We calculate the Poisson's ratio, volume per atom and shear modulus of 8 crystals that contain tin with r2SCAN+rVV10, using VASP, and collect the values in the table below.

```
crystal    structure  Poisson's ratio  volume per atom (Å³)  shear modulus (GPa)
SnO2            Pa-3           0.2827                11.045                  120
ZrSn3O8          R-3           0.2923                11.222                  116
Zr3SnO8          R-3           0.3149                11.522                  103
SnPbO2        P4/nmm           0.2730                18.637                   21
PtSnS4          P3m1           0.2458                21.159                   26
HfSnSe2S2       P2/m           0.2532                24.397                   20
GeSnTeSe          Pm           0.2405                27.941                   17
SnPbBr4         R-3m           0.3185                34.326                    7
```

SnO2 marks the lower end of the volume per atom values with 11.045 Å³, and SnPbBr4 the upper end with 34.326 Å³. Ranking the crystals by shear modulus and by volume per atom gives broadly opposite orders, with a higher shear modulus usually meaning a smaller volume per atom.

Counter to this tendency, the volume per atom of PtSnS4 (21.159 Å³) is larger than that of SnPbO2 (18.637 Å³), even though the shear modulus of PtSnS4 is higher (26 GPa vs 21 GPa). For the 4 crystals that contain oxygen, the mean volume per atom comes to 13.107 Å³. The remaining crystals average 26.956 Å³.